Density and volume per atom for crystals with the wurtzite structure that contain arsenic

We calculated the density and volume per atom of 7 crystals with the wurtzite structure that contain arsenic with PBE, using VASP 6.6.1, and the results are listed below. Unlike the other columns, the mean atomic mass is taken from the formula and not from the calculations.

\begin{tabular}{lrrr}
\hline
crystal & density (g/cm³) & volume per atom (Å³) & mean atomic mass (u) \\
\hline
BiAs & 6.6 & 35.64 & 142.0 \\
TaAs & 10.3 & 20.60 & 127.9 \\
InAs & 5.3 & 29.59 & 94.9 \\
NbAs & 6.6 & 21.06 & 83.9 \\
GaAs & 5.1 & 23.76 & 72.3 \\
AsF & 4.7 & 16.64 & 47.0 \\
BAs & 5.1 & 13.95 & 42.9 \\
\hline
\end{tabular}

On the whole, a higher mean atomic mass goes with a larger volume per atom in this table. Expect some exceptions. The tendency does not hold for TaAs and GaAs. The mean atomic mass of TaAs is 127.9 u and that of GaAs is 72.3 u, but the volume per atom of TaAs (20.60 Å³) is smaller than that of GaAs (23.76 Å³). BiAs comes out on top in volume per atom, at 35.64 Å³, while BAs sits at the bottom with 13.95 Å³.